Below are 7 films with (010) faces that contain tungsten. Their surface energy and mean nearest-neighbour distance come from calculations with PET-OMat-S in UPET.

```
crystal      crystal structure    film  surface energy (J/m²)  mean nearest-neighbour distance (Å)
WMo(010)                  Cmme   4.4 Å                    2.8                               2.5831
WP2(010)                Cmc2_1   5.6 Å                    1.2                               2.2887
Mn2WB4(010)               Immm   6.2 Å                    3.0                               1.9486
TaW(010)                  Cmme   4.6 Å                    2.7                               2.6607
TaW2(010)                 Fmmm  11.5 Å                    2.9                               2.7351
WMoSi4(010)             P2_1/m   4.6 Å                    2.0                               2.5332
AgW3(010)                 Immm   4.4 Å                    2.0                               2.5831
```

Mn2WB4(010) has the highest surface energy in the table, at 3.0 J/m². WP2(010) has the lowest surface energy, at 1.2 J/m². The surface energy does not tell us much about the mean nearest-neighbour distance in this table. There is no clear pattern.